Computed maximum zone-centre phonon frequency without LO shift and volume per atom: crystals of space group P3m1

Listed below are 13 crystals of space group P3m1 together with their maximum zone-centre phonon frequency without LO shift and volume per atom. All values were calculated with MACE-MPA-0 using MACE.

| crystal | max. phonon at Γ, no LO shift (cm⁻¹) | volume per atom (Å³) |
|---|---|---|
| Mn5PbTe5Se | 207.1 | 33.7 |
| SrMgCuBi2 | 239.5 | 30.1 |
| Cu5AuI6 | 145.8 | 29.1 |
| YAlAs2 | 317.4 | 28.5 |
| ZrHgCO | 548.5 | 17.2 |
| Ni2Pd5Si2Ge2 | 326.9 | 15.1 |
| CoRh7Ru6 | 251.6 | 13.8 |
| ScIn2BN4 | 1035.2 | 13.3 |
| Ba2SrTi3O9 | 782.5 | 13.1 |
| Sc2BN3 | 999.3 | 11.7 |
| Zr3Ta2CrC6 | 676.4 | 11.6 |
| TaSi3C4 | 792.0 | 11.5 |
| TaCrMoC3 | 571.4 | 10.0 |

Volume per atom and maximum zone-centre phonon frequency without LO shift tend to run in opposite directions: where the volume per atom is larger, the maximum zone-centre phonon frequency without LO shift is mostly lower. An exception is found for ScIn2BN4 and TaCrMoC3: the volume per atom of ScIn2BN4 is larger (13.3 Å³ against 10.0 Å³), yet its maximum zone-centre phonon frequency without LO shift is higher (1035.2 cm⁻¹ against 571.4 cm⁻¹).